The minimum direct gap, effective hole mass and effective electron mass of 8 crystals that contain bismuth were calculated with PBEsol, using VASP, and are collected in the table. The mean atomic mass is not a result of the calculations but follows directly from the chemical formula.

```
crystal     structure  minimum direct gap (eV)  mean atomic mass (u)  hole mass (mₑ)  electron mass (mₑ)
Pb7Bi4Se13       C2/m                    0.404                138.04            1.14               0.137
Ba2Bi2O5       P2_1/c                    1.980                 85.85            1.35               0.599
AlGaBi2O6       P-6m2                    1.598                 61.07            1.23               0.278
CsMgBi         P4/nmm                    0.640                122.06            0.39               0.082
Cs2CuBiF6       Fm-3m                    1.529                 65.23            1.18               0.826
LiBiO2           R-3m                    1.381                 61.98            1.14               0.375
AgAu3Bi4O8       Imm2                    1.384                103.92            1.64               0.329
Rb2KBiF6        Fm-3m                    4.749                 53.30            1.88               2.573
```

Rb2KBiF6 has the largest minimum direct gap in the table (4.749 eV), and Pb7Bi4Se13 the smallest minimum direct gap (0.404 eV). Crystals with a larger minimum direct gap tend to have a larger effective hole mass. AlGaBi2O6 and AgAu3Bi4O8 depart from this tendency. AlGaBi2O6 has the larger minimum direct gap (1.598 eV against 1.384 eV), yet its effective hole mass (1.23 mₑ) is smaller than that of AgAu3Bi4O8 (1.64 mₑ).